**Shear modulus and formation energy across crystals of space group Amm2**

Here we have 17 crystals of space group Amm2, and for each one the shear modulus and formation energy were calculated with PBEsol, using the unnamed code.

| crystal | shear modulus (GPa) | formation energy (eV/atom) |
|---|---|---|
| Al3NiCuRh | 57.3 | -0.4978 |
| Ni2Pd4Si3 | 64.7 | -0.7105 |
| Ta5Mo3N8 | 188.8 | -0.9234 |
| Ta2WN3 | 216.9 | -0.9853 |
| ZrHfTi2N2 | 112.9 | -1.3989 |
| RuWO5 | 93.5 | -1.6218 |
| GaIn3BiAs3 | 20.8 | -0.0729 |
| Ta2NbCN2 | 175.2 | -1.0077 |
| Ni2Pd3PtSi3 | 68.6 | -0.7192 |
| GaIn3As4 | 28.6 | -0.2056 |
| Ti3W3Si4 | 126.1 | -0.5811 |
| Ti3Ta3Si4 | 121.5 | -0.7941 |
| Ga4AsP3 | 50.5 | -0.3783 |
| Ag5S4NCl2 | 13.9 | 0.0220 |
| AgAu2Pt3 | 60.3 | 0.0132 |
| Al3Fe2Ni3 | 59.2 | -0.4469 |
| BaNa3Sr2P3 | 28.1 | -0.8159 |

- Of all the crystals here, the formation energy is highest for Ag5S4NCl2 (0.0220 eV/atom) and lowest for RuWO5 (-1.6218 eV/atom).
- On the whole, the higher the shear modulus, the lower the formation energy, as a rule rather than without fail.
- An exception is AgAu2Pt3: its shear modulus is higher than that of BaNa3Sr2P3 (60.3 GPa against 28.1 GPa), yet its formation energy is higher (0.0132 eV/atom against -0.8159 eV/atom).
- Averaged over the 3 crystals that contain arsenic, the formation energy is -0.2189 eV/atom. For the remaining ones it is -0.7477 eV/atom.